**Lattice parameter a, density and minimum direct gap across crystals of space group R3 that contain hydrogen**

Lattice parameter a, density and minimum direct gap, calculated with PBEsol in GPAW 26.7.0, for 6 crystals of space group R3 that contain hydrogen. Values are below.

```
crystal        a (Å)  density (g/cm³)  minimum direct gap (eV)
Sr2CaGa3Si3H3  7.172             3.98                      0.8
CsKGeH6O6      6.904             3.56                      3.9
Sr2CaGa3Sn3H3  7.610             5.22                      0.6
Sr2CaGa3Ge3H3  7.241             4.89                      0.6
CsKPbH6O6      7.060             4.54                      2.2
CsKSnH6O6      7.022             3.83                      3.6
```

Where the lattice parameter a is larger, the minimum direct gap is mostly smaller.